For 9 crystals of two elements we calculated the density, density of states near the Fermi level, shear modulus and formation energy with PBEsol, using the unnamed plane-wave code, and collected the results in the table below.

| crystal | structure | density (g/cm³) | DOS within 0.2 eV of the Fermi level (states/eV per atom) | shear modulus (GPa) | formation energy (eV/atom) |
|---|---|---|---|---|---|
| SbP3 | Pm | 4.447 | 0.2 | 27.15 | 0.10 |
| NbO2 | I4_1/amd | 5.939 | 0.2 | 103.43 | -2.60 |
| NiB | Cmcm | 7.361 | 0.3 | 119.11 | -0.30 |
| InNi3 | I4/mmm | 9.688 | 1.4 | 57.39 | -0.06 |
| AlRu3 | Immm | 10.275 | 0.9 | 128.20 | -0.12 |
| HfN | NiAs type | 13.998 | 0.3 | 178.09 | -1.85 |
| TaC | WC type | 14.166 | 0.8 | 148.86 | -0.26 |
| Nb4W5 | P-3m1 | 14.528 | 0.5 | 99.98 | -0.07 |
| Ta8Co | I4/mmm | 16.569 | 0.9 | 71.63 | -0.02 |

Across the table, a higher shear modulus tends to go with a lower formation energy. TaC and NbO2 are an example where the tendency fails: the shear modulus of TaC is higher (148.86 GPa against 103.43 GPa), and still its formation energy, -0.26 eV/atom, is higher than the -2.60 eV/atom found for NbO2. The shear modulus ranges from 27.15 GPa for SbP3 to 178.09 GPa for HfN.